Elastic constant C44, Young's modulus and formation energy, computed for crystals that contain tellurium

For 12 crystals that contain tellurium, this entry gives elastic constant C44, Young's modulus and formation energy as obtained from MACE-MPA-0 calculations in MACE.

```
crystal      structure  C44 (GPa)  Young's modulus (GPa)  formation energy (eV/atom)
Ta4AlTe4Se4      F-43m       29.9                   73.3                      -0.629
GeBiSbTe4          R3m        6.9                   23.7                      -0.042
Cs2K3AgTeO2      P-4m2        8.2                   25.7                      -1.031
Hg3Te2Se          P3m1       12.2                   37.6                      -0.190
MgZn5TeS5         P3m1       12.8                   52.8                      -0.766
PtPbTeS            R3m        8.7                   27.0                      -0.220
Mn2TeSe          P-4m2       18.3                   38.8                      -0.278
BaCd3Te4         Pm-3m       10.8                   40.3                      -0.538
Mg5Te4Se           R3m       10.6                   34.9                      -0.960
Cd6TeSe4S         P3m1       11.7                   36.2                      -0.601
HgPt2Te3         P-3m1        3.1                   28.2                      -0.370
Zn3Te2Se          P3m1       18.5                   55.3                      -0.549
```

In this set, the Young's modulus does not follow the formation energy in any recognizable way.

Whether each of these crystals can actually be made is not shown by such calculations. Some of them exist only on paper.